Comparing distance to the site's neighbours and change in volume per atom across lead-doped crystals

Here we have calculated the distance to the site's neighbours and change in volume per atom for 8 lead-doped crystals, using PBE+D3(BJ) as the method and the unnamed code as the program, and collected the results in a table.

| crystal | crystal structure | defect | mean distance to neighbours (Å) | change in volume (%) |
|---|---|---|---|---|
| Ga3InS4 | P3m1 | Pb-doped, cell of 32 atoms | 2.688 | 1.23 |
| GaInS2 | R3m | Pb-doped, cell of 28 atoms | 2.708 | 1.63 |
| As2Te3 | C2/m | Pb-doped, cell of 30 atoms | 3.109 | 1.44 |
| BiSb3Te5Se | R3m | Pb-doped, cell of 40 atoms | 3.164 | -0.56 |
| LiTi3S6 | P-3m1 | Pb-doped, cell of 30 atoms | 2.676 | 3.79 |
| Bi3SbTe5Se | P1 | Pb-doped, cell of 30 atoms | 3.153 | -0.78 |
| GaIn3Se4 | Cm | Pb-doped, +1% biaxial strain in the (10-10) plane, cell of 32 atoms | 2.861 | 1.52 |
| Bi3SbTe3Se3 | Cm | Pb-doped, cell of 30 atoms | 3.121 | -0.35 |

Of all the crystals listed, Pb-doped BiSb3Te5Se has the largest distance to the site's neighbours (3.164 Å) and Pb-doped LiTi3S6 the smallest (2.676 Å). There is a clear inverse trend between the distance to the site's neighbours and the change in volume per atom. On the whole, the crystals with a larger distance to the site's neighbours show a smaller change in volume per atom. Not every pair follows the trend, however. Pb-doped GaIn3Se4 has a larger distance to the site's neighbours than Pb-doped Ga3InS4, with 2.861 Å compared with 2.688 Å, but its change in volume per atom of 1.52 % is larger than the 1.23 % of Pb-doped Ga3InS4. The distance to the site's neighbours of Pb-doped Ga3InS4 (2.688 Å) is almost equal to that of Pb-doped LiTi3S6 (2.676 Å), and yet their values of change in volume per atom are clearly apart: 1.23 % for Pb-doped Ga3InS4 and 3.79 % for Pb-doped LiTi3S6. It can also help to split the table into groups. The 4 crystals that contain tellurium have a mean distance to the site's neighbours of 3.137 Å, while the rest have a mean of 2.733 Å.